## Calculated net spin moment per atom, Young's modulus and bulk modulus of crystals that contain manganese

For 12 crystals that contain manganese, the net spin moment per atom, Young's modulus and bulk modulus were calculated with PBE, using GPAW, and the results are collected in the following table. It should be kept in mind that the mean atomic mass depends only on the formula and is not a computed result.

| crystal | net moment per atom (μB) | Young's modulus (GPa) | bulk modulus (GPa) | mean atomic mass (u) |
|---|---|---|---|---|
| MnCd (CsCl type) | 1.9 | 63.39 | 72.5 | 84 |
| MnSe (I-4m2) | 0.0 | 36.10 | 48.6 | 67 |
| MnZn3 (Cu3Au type) | 0.7 | 121.41 | 89.0 | 63 |
| MgMnSe2 (P-4m2) | 0.0 | 40.63 | 47.3 | 59 |
| MnCo2Si (Heusler) | 1.2 | 282.30 | 223.0 | 50 |
| MnNi2Si (Heusler) | 1.0 | 57.83 | 184.0 | 50 |
| Mn3Al (Fm-3m) | 0.7 | 229.97 | 175.0 | 48 |
| MnZnS2 (Cm) | 0.0 | 63.24 | 63.5 | 46 |
| MnAl (P4/mmm) | 1.2 | 206.89 | 134.9 | 41 |
| MnSnO4 (Cmmm) | 0.5 | 234.30 | 194.8 | 40 |
| MnAs2O6 (P-31m) | 0.6 | 162.47 | 136.8 | 33 |
| MnF2 (P4_2/mnm) | 0.0 | 71.97 | 87.0 | 31 |

- At one end of the range lies MnCo2Si, whose Young's modulus of 282.30 GPa is the highest in the table. At the other end lies MnSe, with 36.10 GPa.
- A tendency can be seen in the table: where the Young's modulus is higher, the bulk modulus is usually higher too.
- If MnZn3 is compared with MnNi2Si, the tendency is seen to be reversed. The Young's modulus of MnZn3 (121.41 GPa) is higher than that of MnNi2Si (57.83 GPa), whereas its bulk modulus (89.0 GPa) is lower than that of MnNi2Si (184.0 GPa).